**Minimum optical phonon frequency, elastic constant C33, elastic constant C11 and formation energy for a set of crystals that contain oxygen**

Listed below are 12 crystals that contain oxygen, each with its minimum optical phonon frequency, elastic constant C33, elastic constant C11 and formation energy, all calculated with MACE-MPA-0 as implemented in MACE.

| crystal | structure | min. optical phonon at Γ (cm⁻¹) | C33 (GPa) | C11 (GPa) | formation energy (eV/atom) |
|---|---|---|---|---|---|
| InAg3O2 | R-3m | 25.6 | 65 | 30.43 | -0.29 |
| Na7AgO4 | R-3m | -104.1 | 48 | 42.45 | -0.99 |
| Na3AgO2 | R-3m | -78.4 | 45 | 48.68 | -0.95 |
| TiSiO4 | P-3m1 | -189.1 | 219 | 141.17 | -2.99 |
| Al2TeO2 | I4/mmm | -78.1 | 72 | 148.15 | -1.86 |
| GaCuC2O6 | R-3 | 84.9 | 111 | 188.75 | -1.39 |
| Ca3Ru2O7 | I4/mmm | -118.6 | 226 | 205.43 | -2.05 |
| CsHf2InO6 | P4/mmm | -106.3 | 320 | 210.28 | -2.58 |
| BaCaNb2O6 | P4mm | 99.2 | 291 | 237.15 | -2.87 |
| BaCaNb2O6 | P4/mmm | -120.7 | 321 | 321.20 | -2.86 |
| NbAlO4 | P-4m2 | 31.6 | 265 | 331.98 | -2.71 |
| ZrNbSi2O8 | I-4 | 175.5 | 299 | 397.12 | -2.93 |

Crystals with a higher elastic constant C11 tend, on the whole, to have a higher elastic constant C33 as well. One departure concerns NbAlO4 and CsHf2InO6. With an elastic constant C11 of 331.98 GPa, NbAlO4 exceeds CsHf2InO6 (210.28 GPa), while its elastic constant C33, at 265 GPa, is lower than that of CsHf2InO6, at 320 GPa. Within this set, the highest elastic constant C33 belongs to BaCaNb2O6 (P4/mmm) (321 GPa), while the lowest elastic constant C33 is found for Na3AgO2 (45 GPa).

A negative phonon frequency in the table stands for an imaginary one. It follows that the corresponding structure is not stable in this form. Whether all of these crystals can actually be made is not something calculations of this kind reveal, and several exist only on paper.